Computed electron affinity and band gap of selected films with (010) faces

The following values of the electron affinity and band gap refer to 13 films with (010) faces and were obtained from LDA calculations performed with CP2K 2026.2. The calculations start from structures that had already been relaxed at the r2SCAN level.

```
crystal,crystal structure,film,electron affinity (eV),band gap (eV)
YAl2GaN4(010),C2/m,6.1 Å,2.958,1.084
ZnCdHgTe3(010),Imm2,4.5 Å,3.639,1.733
Al2GaInSbAs3(010),Cm,4.2 Å,3.760,1.663
MgZnO2(010),Cm,8.2 Å,3.974,1.960
TlAgSe(010),Pnma,11.5 Å,4.176,0.876
BiSeI(010),Pnma,4.2 Å,4.292,1.873
Al2In2BP5(010),Cm,7.7 Å,4.401,1.201
AlInBSb3(010),Cm,8.3 Å,4.471,0.391
Al4As3P(010),Cm,6.0 Å,4.511,1.112
Cd3Te2Se(010),Imm2,20.2 Å,4.666,0.761
V2Mn2O7(010),C2/m,12.8 Å,4.705,0.448
CdBiS2Br(010),C2/m,6.0 Å,4.942,0.816
In2O3(010),Pbcn,5.5 Å,6.051,0.616
```

For most pairs of crystals in the table, the one with the larger band gap has the smaller electron affinity. The tendency does not hold for BiSeI(010) and YAl2GaN4(010). With a band gap of 1.873 eV, BiSeI(010) exceeds YAl2GaN4(010) (1.084 eV) in this respect, but its electron affinity of 4.292 eV is larger than that of YAl2GaN4(010), which is 2.958 eV. With 1.960 eV, MgZnO2(010) shows the largest band gap of the set, while AlInBSb3(010), with 0.391 eV, shows the smallest.